The density, volume per atom and longitudinal speed of sound given below for 10 crystals of space group Amm2 come from calculations with MACE-MPA-0 in MACE.

```
crystal	density (g/cm³)	volume per atom (Å³)	longitudinal speed of sound (km/s)
Ti3VCN3	5.5	9.364	9.6
TiNi5Si2B	6.9	10.919	6.2
Al3NiCuRu3	8.0	13.135	6.2
Sr2ZrTiO6	5.0	13.586	6.1
TaWSi2Ge2	10.6	14.723	5.9
Sc3Ta3Al2N2	8.0	15.812	5.0
ZrNbGe2O6	4.9	14.526	4.8
Eu2Rh4Si3As	8.2	17.795	4.5
ScNbPt2	12.5	17.584	4.0
Ga2FeAg	8.2	15.420	3.8
```

As a rule, though not in every case, the crystals with a higher longitudinal speed of sound are those with a smaller volume per atom. Eu2Rh4Si3As and Ga2FeAg go against this tendency: with a longitudinal speed of sound of 4.5 km/s, Eu2Rh4Si3As exceeds Ga2FeAg (3.8 km/s) in this respect, yet its volume per atom, 17.795 Å³, is larger than that of Ga2FeAg, 15.420 Å³. The 3 crystals that contain titanium have a mean longitudinal speed of sound of 7.3 km/s, compared with 4.9 km/s for the others. Of all the crystals listed, Ti3VCN3 has the highest longitudinal speed of sound (9.6 km/s) and Ga2FeAg the lowest (3.8 km/s).